Maximum shift of a host atom and maximum atomic spin moment of cobalt vacancies

Let us work through a set of 6 cobalt vacancies. Their maximum shift of a host atom and maximum atomic spin moment were calculated with Quantum ESPRESSO 7.5 at the PBE level and are listed below.

| crystal | crystal structure | defect | max. shift of a host atom (Å) | max. spin moment of an atom (μB) |
|---|---|---|---|---|
| ScCo2 | cubic Laves | Co vacancy, cell of 23 atoms | 0.027 | 1.25 |
| Co | I4/mmm | Co vacancy, +2.4% biaxial strain in the (001) plane, cell of 26 atoms | 0.045 | 1.82 |
| CoNiCu | P3m1 | Co vacancy, cell of 26 atoms | 0.054 | 1.80 |
| FeCo | CsCl type | Co vacancy, cell of 31 atoms | 0.078 | 2.89 |
| Sr2Co2O5 | P4/mmm | Co vacancy (14-fold site), cell of 35 atoms | 0.188 | 2.31 |
| Co3Sn2S2 | R-3m | Co vacancy, cell of 27 atoms | 0.223 | 0.18 |

Of all the crystals listed, the Co vacancy in Co3Sn2S2 has the largest maximum shift of a host atom, 0.223 Å, while the Co vacancy in ScCo2 has the smallest, 0.027 Å. Comparing maximum shift of a host atom with maximum atomic spin moment, we find no clear relation between the two in this table.